Listed below are 13 crystals of space group P-3m1 with their Poisson's ratio, transverse speed of sound and volume per atom. All values were computed with PBEsol using Quantum ESPRESSO 7.5.

```
crystal     Poisson's ratio  transverse speed of sound (km/s)  volume per atom (Å³)
Ba3ZnCd2              0.241                              1.65                34.618
CsAu3Se2              0.293                              0.88                29.414
Ca3CdHg2              0.259                              1.85                26.018
Y3MgTl2               0.290                              1.99                25.898
Y3InAg2               0.338                              1.93                23.832
SrAg2Se2              0.362                              1.64                23.703
Sc3Rh2Ru              0.306                              3.02                16.018
CaMg2N2               0.209                              5.09                13.007
Zr2HfCN2              0.223                              4.35                11.994
ScGaCu2O4             0.351                              3.10                11.730
Be2AlRh3              0.276                              3.68                11.417
Sc2Al3InN6            0.226                              5.44                 9.959
VMoC2                 0.246                              5.27                 9.680
```

Crystals with a larger volume per atom tend to have a lower transverse speed of sound. A deviation: Ca3CdHg2 has volume per atom 26.018 Å³ and transverse speed of sound 1.85 km/s, while SrAg2Se2 has volume per atom 23.703 Å³ and transverse speed of sound 1.64 km/s. Although the volume per atom of Ca3CdHg2 is larger, its transverse speed of sound is higher. A further exception is CaMg2N2. Its volume per atom of 13.007 Å³ is larger than the 11.730 Å³ of ScGaCu2O4, yet its transverse speed of sound of 5.09 km/s is higher than the 3.10 km/s of ScGaCu2O4. Within the table, the 3 crystals that contain nitrogen show a mean volume per atom of 11.653 Å³, compared with 21.233 Å³ for those that do not. No crystal in the table exceeds Ba3ZnCd2 in volume per atom (34.618 Å³), and none falls below VMoC2 (9.680 Å³).